This memo covers 12 crystals that contain sulfur. For each one the table gives the effective hole mass and band gap, calculated with GLLB-SC in GPAW 26.7.0. I did not relax the structures in this step. They had been relaxed with PBE beforehand. Some of these crystals exist only on paper, and calculations like these do not show which of them can be made.

| crystal | structure | hole mass (mₑ) | band gap (eV) |
|---|---|---|---|
| Zn2SeS | P-4m2 | 0.333 | 2.6 |
| Zn7HgS8 | Pm | 0.560 | 2.6 |
| Zn3SeS2 | P3m1 | 0.375 | 2.6 |
| CdS | P6_3mc | 0.410 | 2.3 |
| ZnCdBi4S8 | I-4 | 1.271 | 2.3 |
| PtSn3S8 | R-3m | 1.466 | 1.8 |
| BaAg2SnS4 | I222 | 0.509 | 1.5 |
| CuBiS2 | Pnma | 1.429 | 1.4 |
| Zn2Hg3PbS6 | P3m1 | 0.417 | 1.1 |
| Hf3PtS8 | R-3m | 0.707 | 1.0 |
| Pb2SeS | Imma | 0.161 | 1.0 |
| TiZnTl2S4 | C2/m | 0.630 | 1.0 |

Comparing band gap with effective hole mass across these crystals gives no recognisable trend. The 3 crystals that contain selenium have a mean effective hole mass of 0.290 mₑ. For the others the mean is 0.822 mₑ.